## Copper-doped crystals that contain oxygen: calculated maximum atomic spin moment and change in volume per atom

Listed below are the calculated maximum atomic spin moment and change in volume per atom of 14 copper-doped crystals that contain oxygen. All values come from PBE calculations carried out in Quantum ESPRESSO.

```
crystal     crystal structure                      defect  max. spin moment of an atom (μB)  change in volume (%)
MgZn5O6                  P3m1  Cu-doped, cell of 36 atoms                             0.560                −0.141
ZrHfO4                   P2_1  Cu-doped, cell of 24 atoms                             0.365                −0.999
ZnCdO2                   P3m1  Cu-doped, cell of 32 atoms                             0.565                −0.159
HfO2                   P2_1/c  Cu-doped, cell of 24 atoms                             0.370                −0.845
MgZn2O3                  P3m1  Cu-doped, cell of 36 atoms                             0.592                −0.020
CdAl2O4                spinel  Cu-doped, cell of 28 atoms                             0.601                −2.494
ZnBeO2                  I-42d  Cu-doped, cell of 32 atoms                             0.558                 3.656
Zn3CdO4                  P3m1  Cu-doped, cell of 32 atoms                             0.564                −0.172
Zn5CdO6                  P3m1  Cu-doped, cell of 36 atoms                             0.560                −0.117
HfTiNi2O6                  R3  Cu-doped, cell of 40 atoms                             1.576                 0.441
Mn3O4                I4_1/amd  Cu-doped, cell of 28 atoms                             3.723                −2.368
MgZnGeO4                 Imma  Cu-doped, cell of 28 atoms                             0.618                −0.205
Zn2Al3GaO8               R-3m  Cu-doped, cell of 28 atoms                             0.608                −0.124
Ca3SiO5                   R3m  Cu-doped, cell of 27 atoms                             0.517                −1.639
```

No clear connection between the change in volume per atom and the maximum atomic spin moment can be seen among these crystals.